The table holds calculated Young's modulus, Debye temperature and elastic constant C44. It covers 12 crystals that contain oxygen. The method is MACE-MPA-0, and the program is MACE 0.3.16.

```
crystal,structure,Young's modulus (GPa),elastic Debye temperature (K),C44 (GPa)
BaHfAl2O6,P4/mmm,231.00,532.22,94.1
Ba2TiNbO6,P4/mmm,221.72,520.72,85.2
CaZnO2,I4_1/amd,155.66,518.68,60.9
HfZn2GeO6,R3,218.85,512.95,84.4
SrCaHf2O6,Fm-3m,238.13,508.18,75.6
LiTaO2,P6_3/mmc,245.92,500.72,72.3
AlInCO,P6_3mc,174.57,495.34,44.8
BaCaHf2O6,P4/mmm,221.18,470.22,66.0
NaNbO3,R-3,90.95,413.98,23.2
LuScO3,P-3m1,107.58,335.64,93.4
Cu4SiGeO8,I-4,61.32,314.67,34.6
AgSnBO4,I-4,53.48,270.78,17.8
```

Where the Debye temperature is higher, the elastic constant C44 is usually higher too. Compare CaZnO2 with LuScO3. The Debye temperature of CaZnO2, 518.68 K, is higher than the 335.64 K of LuScO3. The elastic constant C44 of CaZnO2, 60.9 GPa, is lower than the 93.4 GPa of LuScO3. This goes against the tendency. The elastic constant C44 ranges from 17.8 GPa for AgSnBO4 to 94.1 GPa for BaHfAl2O6. The 4 crystals that contain hafnium have a mean elastic constant C44 of 80.0 GPa. The others have a mean of 54.0 GPa.